Computed shear modulus and elastic constant C44 of crystals that contain carbon

The table below lists the shear modulus and elastic constant C44 of 10 crystals that contain carbon. All values were calculated with PBEsol in VASP 6.6.1.

```
crystal  structure  shear modulus (GPa)  C44 (GPa)
Sc3TlC       Pm-3m                 87.6       83.1
Ta6CN2       P-31m                144.9      168.0
Sc4CN3       Pm-3m                139.9      141.0
ZrWC          P3m1                 68.5       56.9
Zr3TaC4      Pm-3m                190.7      173.5
SnC         P6_3mc                 89.0       75.8
AlCo3C       Pm-3m                127.2       98.4
ZnSiCS         R3m                 84.6       65.6
GeC3         P-4m2                234.7      267.0
NbAlC2      P6_3mc                 59.3       67.8
```

The elastic constant C44 and the shear modulus tend to go together here. Where the elastic constant C44 is higher, the shear modulus is mostly higher as well. Sc3TlC and SnC show an exception. The elastic constant C44 is higher for Sc3TlC (83.1 GPa, against 75.8 GPa for SnC), yet the shear modulus of Sc3TlC is lower: 87.6 GPa against 89.0 GPa. Among these crystals the shear modulus is highest for GeC3 and lowest for NbAlC2, with values of 234.7 GPa and 59.3 GPa.